## Table of elastic constant C44, volume per atom, minimum direct gap and effective electron mass for crystals of three elements

Here we look at 13 crystals of three elements. Their elastic constant C44, volume per atom, minimum direct gap and effective electron mass were calculated in VASP 6.6.1 with PBEsol, and the table below shows the results.

```
crystal      structure  C44 (GPa)  volume per atom (Å³)  minimum direct gap (eV)  electron mass (mₑ)
K4HgP2            R-3m        6.0                  34.9                     1.07               0.291
CsAu3Se2         P-3m1       11.4                  29.6                     1.85               0.327
Mg3BiH3          Pm-3m       18.1                  21.1                     1.40               0.196
SrIF          P6_3/mmc       20.9                  25.4                     3.61               0.430
ZnCd3Te4         P-43m       22.5                  32.5                     0.75               0.061
NaGaSe2           R-3m       24.2                  21.4                     0.87               0.317
LaNiSb    half-Heusler       25.4                  23.1                     0.82               0.532
Zr3HfO8          P-42m       31.6                  11.0                     4.19               0.784
BaHfS3            P3m1       38.1                  24.4                     1.63               0.776
CaLiP            P-62m       51.7                  18.9                     1.28               0.349
Ta2Zn2O7         Fd-3m       64.5                  12.0                     1.89               0.278
TaAlC2          P6_3mc       74.4                  12.9                     1.07               0.436
Sc2GaN3         I4/mmm      155.4                  10.7                     0.38               0.232
```

On the whole, the volume per atom falls as the elastic constant C44 rises: where the elastic constant C44 is higher, the volume per atom is usually smaller. Not every pair follows the trend. Compare BaHfS3 and Mg3BiH3: the elastic constant C44 is 38.1 GPa for BaHfS3 and 18.1 GPa for Mg3BiH3, while the volume per atom is 24.4 Å³ and 21.1 Å³, so here the volume per atom is larger for the crystal whose elastic constant C44 is higher. The elastic constant C44 ranges from 6.0 GPa for K4HgP2 up to 155.4 GPa for Sc2GaN3.